**Computed minimum direct gap, electron affinity and ionisation energy of films with (11-20) faces**

The table lists minimum direct gap, electron affinity and ionisation energy for 7 films with (11-20) faces. We compute every value with r2SCAN+D3(BJ), running the unnamed code. Before these calculations, we relax the crystal structures with a different method, PBE.

| crystal | crystal structure | film | minimum direct gap (eV) | electron affinity (eV) | ionisation energy (eV) |
|---|---|---|---|---|---|
| Zn2Cd2Te3Se(11-20) | R3m | 11.1 Å | 1.7 | 3.908 | 5.6 |
| Zn3CdO4(11-20) | P3m1 | 6.7 Å | 1.4 | 4.676 | 6.1 |
| ZnHg4S5(11-20) | R3m | 8.3 Å | 1.2 | 4.769 | 5.9 |
| In4CdAs4S(11-20) | R3m | 6.5 Å | 1.1 | 4.285 | 5.2 |
| Ga4SbAsP2(11-20) | R3m | 10.2 Å | 1.1 | 4.145 | 5.1 |
| AlGaIn2N4(11-20) | P3m1 | 5.1 Å | 0.9 | 4.484 | 5.4 |
| GaInAsN(11-20) | R3m | 5.6 Å | 0.8 | 4.599 | 4.9 |

- Zn2Cd2Te3Se(11-20) has the largest minimum direct gap in the table, 1.7 eV, and GaInAsN(11-20) has the smallest, 0.8 eV.
- The table shows a clear tendency. Crystals whose ionisation energy is higher mostly have a minimum direct gap that is larger too.
- Take AlGaIn2N4(11-20) and Ga4SbAsP2(11-20). The ionisation energy of AlGaIn2N4(11-20) is higher, 5.4 eV against 5.1 eV, but its minimum direct gap, 0.9 eV, is smaller than that of Ga4SbAsP2(11-20), 1.1 eV.
- Averaging the minimum direct gap over the 3 crystals that contain zinc gives 1.4 eV. Over the remaining crystals it gives 1.0 eV.